Point defects in crystals that contain niobium: change in volume per atom, distance to the site's neighbours and density of states near the Fermi level

The values in the table are computed ones: the change in volume per atom, distance to the site's neighbours and density of states near the Fermi level of 18 point defects in crystals that contain niobium, from PBEsol runs in GPAW 26.7.0.

```
crystal,crystal structure,defect,change in volume (%),mean distance to neighbours (Å),DOS within 0.4 eV of the Fermi level (states/eV per atom)
NbSn2,Fddd,12.5% Sb,-0.44,3.35,0.49
NbMo2,CdI2 type,"Hf-doped, cell of 27 atoms",0.65,2.92,0.92
Ti2TaNbSi4,Pmmm,"Ge-doped, cell of 32 atoms",0.51,2.83,0.51
NbAl5,R-3c,"Zn-doped, cell of 36 atoms",-0.06,2.82,0.33
TiNbCo4,F-43m,"V-doped, cell of 24 atoms",-1.16,2.73,1.50
NbAlRu2,Heusler,"Ta-doped, cell of 32 atoms",0.03,2.65,0.12
TaNbAsP,Imm2,20% Si,0.64,2.58,0.30
YNbB4,Pmmm,"Hf-doped, cell of 24 atoms",1.19,2.53,0.14
TaNbP2,P-6m2,"Mo-doped, cell of 36 atoms",-0.47,2.49,0.22
NbC,I4/mmm,"12.5% S, +1.6% biaxial strain in the (001) plane",2.55,2.44,0.31
TaNbW2C4,P3m1,"Bi-doped, cell of 32 atoms",3.06,2.41,0.36
ZrNbN2,Pmma,25% O,0.36,2.27,0.31
Zr3NbC4,R-3m,"Ta-doped, cell of 32 atoms",-0.95,2.26,0.25
NbSi3C4,P3m1,"Y-doped, cell of 32 atoms",2.02,2.24,0.21
NbWC,P4/nmm,"Ta-doped, cell of 24 atoms",-0.04,2.22,0.49
Nb3C2I,P-3m1,16.7% W,-1.83,2.12,0.51
KNb4O5F,P4/mmm,10% B,1.82,2.11,0.35
NbSiC2,P6_3mc,"Ga-doped, cell of 32 atoms",1.23,2.07,0.37
```

We looked for a trend between the change in volume per atom and the density of states near the Fermi level here and found none worth stating.